This table contains calculated values of lattice parameter c and maximum zone-centre phonon frequency without LO shift for 7 crystals of space group P422. The calculations used MACE-MPA-0 and were carried out in MACE 0.3.16.

| crystal | c (Å) | max. phonon at Γ, no LO shift (cm⁻¹) |
|---|---|---|
| HfWTe8 | 6.7968 | 150 |
| ZrWTe8 | 6.8445 | 176 |
| TiWTe8 | 6.6646 | 189 |
| HfWSe8 | 6.4795 | 198 |
| ZrHfTi2Se8 | 6.3138 | 230 |
| HfWS8 | 6.3141 | 300 |
| ZrHfTi2S8 | 6.0118 | 332 |

In general, where the maximum zone-centre phonon frequency without LO shift is higher, the lattice parameter c is smaller. ZrWTe8 and HfWTe8 deviate from this tendency. ZrWTe8 has the higher maximum zone-centre phonon frequency without LO shift of the two (176 cm⁻¹ against 150 cm⁻¹), yet its lattice parameter c is larger than that of HfWTe8 (6.8445 Å against 6.7968 Å). For TiWTe8 189 cm⁻¹, ZrWTe8 176 cm⁻¹, HfWTe8 150 cm⁻¹, which differ only in one element taken from successive periods of the same group, each step down the group lowers the maximum zone-centre phonon frequency without LO shift. Of the crystals in the table, 3 contain tellurium. Their mean maximum zone-centre phonon frequency without LO shift is 172 cm⁻¹, compared with 265 cm⁻¹ for the others.